# Densities of states near the Fermi level for a set of crystals of three elements

We calculated the densities of states near the Fermi level of 20 crystals of three elements. The method was r2SCAN+rVV10, and the program was VASP. The results fill the table below. A separate method, PBEsol, was used earlier to relax the crystal structures. One column needs no calculation. The mean atomic mass comes straight from the formula.

```
crystal   structure  mean atomic mass (u)  DOS within 0.2 eV of the Fermi level (states/eV per atom)
CoSbS        Pmn2_1                    71                                                      0.086
GePb3C2        P3m1                   120                                                      0.203
CrWO6        P4/mmm                    41                                                      0.471
Ni6SiTe2       I4mm                    71                                                      0.556
TiNbMo2        Imm2                    83                                                      0.802
IrWO5          Amm2                    65                                                      0.231
NiRuGe4        R-3m                    75                                                      0.427
TaSbSe5        I4mm                   100                                                      0.424
ZrWTe8         P422                   130                                                      0.259
ZrPdSi2      Pmn2_1                    63                                                      0.247
VMoC2          R-3m                    43                                                      0.526
LaIrSi3        I4mm                    83                                                      0.300
NaSe3N         R-3c                    55                                                      0.706
Ta3Mo3N4       P4mm                    89                                                      0.308
CoW2B2         Immm                    90                                                      0.469
ZrTiSi2        Pmmn                    49                                                      0.385
Zr2HfN3        Immm                    67                                                      0.304
Sc3RhC4        Immm                    36                                                      0.305
AlPtMo6        Pm-3                   100                                                      0.486
GaInAu4          C2                   162                                                      0.272
```

There is no obvious pattern between the mean atomic mass and the density of states near the Fermi level in these data.